For 9 films that contain tantalum, the work function and density of states near the Fermi level given here were obtained from calculations with RPBE, performed in SIESTA 5.4.2. The atomic positions and cell shapes were taken from earlier relaxations carried out with PBEsol.

```
crystal            crystal structure                    film  work function (eV)  DOS within 0.2 eV of the Fermi level (states/eV per atom)
Ta6Nb3P2N7(10-10)                  –  14 Å, P at the surface                 4.8                                                        0.3
Ti2TaAl3(110)                   Pmmm                   6.9 Å                 4.1                                                        1.0
TaAl3(100)                    I4/mmm                   7.7 Å                 4.0                                                        0.5
Ta2NbSi6(001)                   C222                  19.7 Å                 3.9                                                        0.6
TaC(11-20)                   WC type                   9.1 Å                 3.5                                                        0.5
Ta2Se(100)                    P4/nmm                   5.0 Å                 3.4                                                        0.6
TaNbC2(110)                   P4/mmm                   8.9 Å                 3.2                                                        0.4
ScTaC2(11-20)                   R-3m                   9.5 Å                 3.2                                                        0.3
Ta6Mo(001)                      C2/m                  21.7 Å                 3.1                                                        1.1
```

Of all the entries, Ta6Nb3P2N7(10-10) shows the largest work function (4.8 eV), while Ta6Mo(001) shows the smallest work function (3.1 eV). The values given here reveal no systematic dependence of the density of states near the Fermi level on the work function.